Mean nearest-neighbour distance and surface energy of films with (110) faces that contain oxygen

This memo covers 10 films with (110) faces that contain oxygen. Their mean nearest-neighbour distance and surface energy come from SevenNet-0 calculations run in SevenNet and are given in the table that follows.

```
crystal        crystal structure    film  mean nearest-neighbour distance (Å)  surface energy (J/m²)
Ti2N2O(110)               Cmc2_1  15.4 Å                                1.850                    0.9
MoSO(110)           half-Heusler   9.8 Å                                2.144                   -0.4
Al2O3(110)                  C2/m   5.7 Å                                1.777                    1.4
ThSiO4(110)             I4_1/amd  12.6 Å                                1.769                    1.1
MgSiO3(110)                 Cmcm   5.2 Å                                1.775                    0.7
MgO(110)               rock salt   6.0 Å                                2.009                    2.1
ZrO2(110)               I4_1/amd   4.2 Å                                1.980                    1.6
NbO(110)                   Pm-3m  13.8 Å                                2.097                    1.6
ZnBe3O4(110)                Amm2   6.4 Å                                1.607                    1.0
HfTi2N2O(110)               I4mm   8.7 Å                                2.057                    1.2
```

The largest mean nearest-neighbour distance in the table belongs to MoSO(110), and the smallest mean nearest-neighbour distance belongs to ZnBe3O4(110). Knowing the surface energy of a crystal in this set does not tell you much about its mean nearest-neighbour distance.